# Calculated values of mean nearest-neighbour distance, lattice parameter c and density for crystals of space group R-3c that contain fluorine

We report the mean nearest-neighbour distance, lattice parameter c and density of 10 crystals of space group R-3c that contain fluorine. Each value was calculated with PBE, as implemented in VASP. Densities calculated with PBE are usually slightly too low, because its volumes are slightly larger than measured.

| crystal | mean nearest-neighbour distance (Å) | c (Å) | density (g/cm³) |
|---|---|---|---|
| ScF3 | 2.036 | 14.10 | 2.513 |
| AlF3 | 1.822 | 12.61 | 3.004 |
| LiMnF3 | 1.905 | 14.73 | 3.233 |
| VF3 | 1.947 | 13.52 | 3.313 |
| FeF3 | 1.963 | 13.58 | 3.457 |
| CrF3 | 1.931 | 13.36 | 3.689 |
| GaF3 | 1.924 | 13.29 | 4.214 |
| NiF3 | 1.888 | 13.04 | 4.252 |
| InF3 | 2.106 | 14.63 | 4.403 |
| RhF3 | 2.004 | 13.77 | 5.349 |

- Crystals with a larger mean nearest-neighbour distance tend to have a larger lattice parameter c as well.
- The trend does not hold for FeF3 and LiMnF3. Although the mean nearest-neighbour distance of FeF3 is larger (1.963 Å compared with 1.905 Å), its lattice parameter c is smaller, at 13.58 Å against 14.73 Å.
- In the series AlF3 12.61 Å, GaF3 13.29 Å, InF3 14.63 Å, the lattice parameter c rises at each step down the group.
- Values of the lattice parameter c lie between 12.61 Å, for AlF3, and 14.73 Å, for LiMnF3.